Calculated values of minimum direct gap and effective hole mass for crystals that contain arsenic

The minimum direct gap and effective hole mass of 9 crystals that contain arsenic are listed in the table below. All values were calculated with SCAN in VASP. The calculations were carried out on structures that had already been relaxed with PBE.

| crystal | structure | minimum direct gap (eV) | hole mass (mₑ) |
|---|---|---|---|
| Al2AsP | R3m | 2.59 | 0.296 |
| Au2BiAsO8 | C2 | 1.39 | 4.059 |
| Al4SbAs3 | P-43m | 1.04 | 0.219 |
| In4AsP3 | Cm | 0.44 | 0.094 |
| AlBSbAs | P3m1 | 1.03 | 0.235 |
| ScInAsN | P3m1 | 0.38 | 0.217 |
| Ca2Mg4Bi3As | Cm | 0.67 | 0.128 |
| AgAsS2 | R-3m | 1.29 | 0.268 |
| Au2AsPO8 | C2 | 2.21 | 2.644 |

Crystals with a larger effective hole mass tend to have a larger minimum direct gap as well. Counter to the trend, Au2BiAsO8 shows a minimum direct gap of 1.39 eV, which is smaller than the 2.59 eV found for Al2AsP, even though Au2BiAsO8 has the larger effective hole mass (4.059 mₑ against 0.296 mₑ). The largest effective hole mass in the table is found for Au2BiAsO8 (4.059 mₑ), and the smallest effective hole mass for In4AsP3 (0.094 mₑ).